The table below lists the calculated density of states near the Fermi level and distance to the site's neighbours of 8 indium-doped crystals, obtained with PBE in VASP 6.6.1.

```
crystal     crystal structure                      defect  DOS within 0.4 eV of the Fermi level (states/eV per atom)  mean distance to neighbours (Å)
ZnPd                   P4/mmm  In-doped, cell of 32 atoms                                                       0.29                           2.8215
IrRu                     R-3m  In-doped, cell of 32 atoms                                                       1.00                           2.7906
Mo3Si                   Fm-3m  In-doped, cell of 32 atoms                                                       0.78                           2.7752
LiZnFe2As2               P4mm  In-doped, cell of 24 atoms                                                       0.63                           2.7721
AlNiCuAg                F-43m  In-doped, cell of 32 atoms                                                       0.41                           2.7121
Pt2Si                  I4/mmm  In-doped, cell of 24 atoms                                                       0.29                           2.6699
TaSiC2                 P6_3mc  In-doped, cell of 32 atoms                                                       0.33                           2.2090
Rh3IrO8                  C2/m  In-doped, cell of 24 atoms                                                       0.55                           2.1212
```

Plotted against each other, distance to the site's neighbours and density of states near the Fermi level would show no clear trend in this table. For In-doped IrRu the distance to the site's neighbours is 2.7906 Å, for In-doped LiZnFe2As2 it is 2.7721 Å, nearly equal. Their density of states near the Fermi level, however, is 1.00 states/eV per atom and 0.63 states/eV per atom respectively.